Data set: band gap, electronic permittivity and birefringence of crystals of four elements

The table below gives calculated band gap, electronic permittivity and birefringence for 6 crystals of four elements, obtained with r2SCAN+D3(BJ) as implemented in the unnamed code. The calculations use structures previously relaxed with a different method, r2SCAN.

\begin{tabular}{lrrrr}
\hline
crystal & structure & band gap (eV) & electronic relative permittivity & birefringence, extraordinary less ordinary index \\
\hline
Mg2GeSnO6 & R3 & 4.0 & 3.5 & -0.092 \\
Ca2AuBrO2 & R-3m & 3.3 & 4.0 & -0.038 \\
KNa2SbS4 & I-42m & 2.5 & 4.0 & -0.010 \\
GaAgSiSe4 & I-4 & 2.1 & 6.5 & -0.007 \\
Zn2BeSe2S & P3m1 & 2.5 & 5.8 & 0.009 \\
LiGaSiSe4 & I-4 & 3.1 & 5.4 & 0.047 \\
\hline
\end{tabular}

As a rule, though not without exception, a higher electronic permittivity is accompanied by a higher birefringence in this set. GaAgSiSe4 and LiGaSiSe4 go against this tendency. The electronic permittivity of GaAgSiSe4 is higher (6.5 compared with 5.4), but its birefringence, at -0.007, is lower than the 0.047 of LiGaSiSe4.